The volumes per atom of 10 crystals that contain oxygen were computed with VASP 6.6.1, using RPBE+D3(BJ), and are shown in the following table. The mean atomic mass is given by the formula of each crystal and was not computed.

| crystal | volume per atom (Å³) | mean atomic mass (u) |
|---|---|---|
| HfO2 (rutile) | 11.97 | 70.16 |
| Cu2O (Pn-3m) | 11.61 | 47.70 |
| Fe2O3 (R-3c) | 8.50 | 31.94 |
| PbO2 (fluorite) | 11.97 | 79.73 |
| NiO (rock salt) | 8.99 | 37.35 |
| SnO2 (fluorite) | 10.56 | 50.24 |
| BaZrO3 (cubic perovskite) | 13.54 | 55.31 |
| MnO (rock salt) | 11.04 | 35.47 |
| SnO2 (rutile) | 11.90 | 50.24 |
| FeO (rock salt) | 9.47 | 35.92 |

On the whole, a larger volume per atom goes together with a higher mean atomic mass in this table. The tendency does not hold for MnO and NiO. With 11.04 Å³ against 8.99 Å³, MnO has the larger volume per atom, but with 35.47 u against 37.35 u, its mean atomic mass is lower.